For 10 crystals that contain silicon, formation energy and net spin moment per atom outside the frozen 4f shells were calculated with PBE, using VASP.

```
crystal               formation energy (eV/atom)  net moment per atom, without frozen 4f (μB)
Tb2Mn12Si7 (P-6)                          −0.397                                         1.15
TmFeNiSi3 (I4/mmm)                        −0.617                                         0.26
Pr2Mn5Si4 (Fmmm)                          −0.373                                         0.78
Nd2Co19Si3 (C2/m)                         −0.216                                         0.94
Tb2HoCo4Si4 (Immm)                        −0.649                                         0.01
Ho2Zn12Co3Si2 (R-3m)                      −0.254                                         0.00
Tm3NiSi3 (C2/m)                           −0.831                                         0.00
ErFe2Si3 (I4/mmm)                         −0.476                                         0.07
Er2AlFe2Si4 (Cmce)                        −0.508                                         0.00
Tb2Cr4Si5 (Ibam)                          −0.370                                         0.00
```

In this table the formation energy and the net spin moment per atom outside the frozen 4f shells show no clear relation. The formation energy is highest for Nd2Co19Si3, at −0.216 eV/atom, and lowest for Tm3NiSi3, at −0.831 eV/atom.